Crystals of space group C2 that contain tellurium compared by band gap, density and mean nearest-neighbour distance

The values of band gap, density and mean nearest-neighbour distance in this table are calculated, not measured. They come from PBEsol runs in GPAW for 10 crystals of space group C2 that contain tellurium. Unlike the other columns, the mean atomic mass follows directly from the formula.

| crystal | band gap (eV) | density (g/cm³) | mean nearest-neighbour distance (Å) | mean atomic mass (u) |
|---|---|---|---|---|
| CuAgHgSnTe4 | 0.000 | 6.7 | 2.63 | 125.14 |
| Cu3SbTe2S2 | 0.000 | 5.8 | 2.36 | 78.96 |
| In2Ag2TeSe3 | 0.000 | 5.9 | 2.62 | 101.24 |
| Ga2Ag2TeSe3 | 0.201 | 5.8 | 2.50 | 89.96 |
| CdPb2Te3 | 0.602 | 7.7 | 2.98 | 151.60 |
| Al3InHg2Te8 | 0.887 | 5.9 | 2.67 | 115.55 |
| Al2Ag2TeSe3 | 1.001 | 5.2 | 2.49 | 79.28 |
| AlInCdTe2S2 | 1.113 | 4.8 | 2.44 | 81.93 |
| AlGaCdTe2S2 | 1.183 | 4.7 | 2.42 | 75.49 |
| ScAlCdTe2S2 | 1.669 | 4.2 | 2.43 | 71.95 |

The density tends to fall as the band gap rises. Some crystals do not follow this. Compare CdPb2Te3 with Cu3SbTe2S2. The band gap of CdPb2Te3 is larger, at 0.602 eV versus 0.000 eV. Its density, at 7.7 g/cm³ versus 5.8 g/cm³, is higher all the same.

Likewise, Al3InHg2Te8 has a larger band gap than Ga2Ag2TeSe3, at 0.887 eV compared with 0.201 eV. Its density of 5.9 g/cm³ is nevertheless higher than the 5.8 g/cm³ of Ga2Ag2TeSe3. Averaged over the 5 crystals that contain aluminium, the band gap is 1.171 eV. Averaged over all others, it is 0.161 eV. Al2Ag2TeSe3 1.001 eV, Ga2Ag2TeSe3 0.201 eV, In2Ag2TeSe3 0.000 eV: one element is replaced by the one below it in the same group. The band gap goes down every time.

Some of these crystals exist only on paper. The calculations do not tell which of them can be made.